Using the unnamed code and PBEsol, we calculated the volume per atom, elastic constant C44, minimum direct gap and elastic constant C12 of 10 crystals of space group R3m, and the table that follows lists them for each crystal. These results do not establish that every crystal listed can be made, and some of them exist only on paper.

| crystal | volume per atom (Å³) | C44 (GPa) | minimum direct gap (eV) | C12 (GPa) |
|---|---|---|---|---|
| GeSnSeS | 22.814 | 39.9 | 0.2 | 25 |
| Cd5Te4Se | 32.922 | 12.4 | 0.3 | 33 |
| Al3GaInAs5 | 23.822 | 32.4 | 0.5 | 43 |
| Mg2Zn3TeSe4 | 25.007 | 11.9 | 0.5 | 38 |
| Zn2CdHgS4 | 22.007 | 19.7 | 0.6 | 49 |
| ZnSiN2 | 10.426 | 77.1 | 0.7 | 123 |
| MgGaInS4 | 21.387 | 22.8 | 1.2 | 64 |
| Sc3AlInN5 | 10.870 | 114.6 | 1.6 | 128 |
| Mg4CdSe2S3 | 24.357 | 14.6 | 2.1 | 46 |
| RbClO3 | 17.560 | 10.7 | 5.1 | 12 |

On the whole, the elastic constant C44 rises along with the elastic constant C12: where the elastic constant C12 is higher, the elastic constant C44 is usually higher too. Not every pair follows the trend. Compare Mg4CdSe2S3 and GeSnSeS: the elastic constant C12 is 46 GPa for Mg4CdSe2S3 and 25 GPa for GeSnSeS, while the elastic constant C44 is 14.6 GPa and 39.9 GPa, so here the elastic constant C44 is lower for the crystal whose elastic constant C12 is higher.